**Computed band gaps for a set of crystals that contain iodine**

The band gaps given below for 12 crystals that contain iodine were obtained from r2SCAN+D3(BJ) calculations performed with VASP. The structures employed here were taken from earlier relaxations performed with PBE+D3(BJ). The mean atomic mass listed in the table is not a calculated quantity but follows directly from the chemical formula.

| crystal | mean atomic mass (u) | band gap (eV) |
|---|---|---|
| BeI2 (Ibam) | 88 | 4.21 |
| BiI3 (R-3) | 147 | 2.68 |
| PbI2 (R-3m) | 154 | 2.61 |
| SbI3 (R-3) | 126 | 2.24 |
| Sb4S4I3Br (Pm) | 90 | 1.74 |
| InSbI6 (R3) | 125 | 1.61 |
| Zn2PI (R3m) | 72 | 1.30 |
| Zn2PI (P3m1) | 72 | 1.25 |
| BiSbI (Cm) | 153 | 0.24 |
| LiGaI4 (P-4m2) | 97 | 0.00 |
| SnSb2P2I2 (R3m) | 97 | 0.00 |
| HgPI (R3m) | 119 | 0.00 |

Of the crystals listed, 4 contain phosphorus. Their band gap averages 0.64 eV, whereas the remaining crystals average 1.92 eV. The data do not reveal any clear connection between the band gap and the mean atomic mass.